Density and volume per atom across crystals of space group P3m1

Here 16 crystals of space group P3m1 appear with their density and volume per atom, each computed with r2SCAN using GPAW 26.7.0.

```
crystal      density (g/cm³)  volume per atom (Å³)
ScBN2                   3.42                 10.18
ZrMoN2                  8.04                 11.11
Si3Ge4C                 4.23                 19.00
GaGePbH                 7.59                 19.18
Zn5CdS6                 4.30                 20.35
Si11Ge                  2.59                 20.41
Si7Ge                   2.73                 20.50
Ge4SnC                  5.53                 21.08
MgCd2Se2S               5.73                 21.21
MgHg2Se2S               7.75                 21.98
Zn2TeS                  5.08                 23.73
In2SbN                  6.35                 23.90
Zn5HgTe3S3              5.58                 24.96
Ge11Sn5                 5.46                 26.48
Zr2HfPb3Se9             6.27                 29.88
HfSi2GeTe8              2.79                 65.91
```

The density peaks at 8.04 g/cm³ for ZrMoN2 and bottoms out at 2.59 g/cm³ for Si11Ge. Knowing the volume per atom tells us little about the density here. To find the density, we divide the mean atomic mass (in u) by the volume per atom (in Å³) and multiply by 1.6605, which yields g/cm³.